## Calculated change in volume per atom and distance to the site's neighbours for point defects in crystals that contain indium

The table below lists change in volume per atom and distance to the site's neighbours for 17 point defects in crystals that contain indium. All values were calculated with PBE in CP2K.

```
crystal	crystal structure	defect	change in volume (%)	mean distance to neighbours (Å)
Ga2InN3	Cmc2_1	12.5% Si	-0.80	1.82
Al2In2AsN3	Pm	8.33% O	1.01	1.83
Ga3InN4	P3m1	8.33% Ge	0.93	1.96
ScZnInO4	R3m	Ge-doped, cell of 28 atoms	-1.07	2.07
Sc3AlInN5	I4mm	10% C	1.20	2.31
GaInP2	R3m	25% Zn	-0.64	2.41
In5As2P3	Imm2	10% Zn	-2.65	2.47
In3SbP2	C222	12.5% Si	0.41	2.60
In4As3P	Cm	8.33% Si	-0.23	2.61
AlInBiAs	R3m	25% Se	-1.67	2.74
GaInSbAs	P3m1	11.1% Sn	0.90	2.77
In2SbAs	R3m	12.5% Se	1.15	2.85
Al5In3Sb8	Pm	Te-doped, cell of 32 atoms	1.34	2.85
Ga3In3Sb4P2	C222	Pb-doped, cell of 24 atoms	1.41	2.91
InTe	I4/mcm	25% Br	0.00	2.92
KIn2AgS4	I-4	25% Cl	-5.11	2.96
CsIn2Ag2As3	P-4m2	25% Sn, −0.75% biaxial strain in the (001) plane	1.61	3.06
```

In this table the change in volume per atom and the distance to the site's neighbours show no clear relation.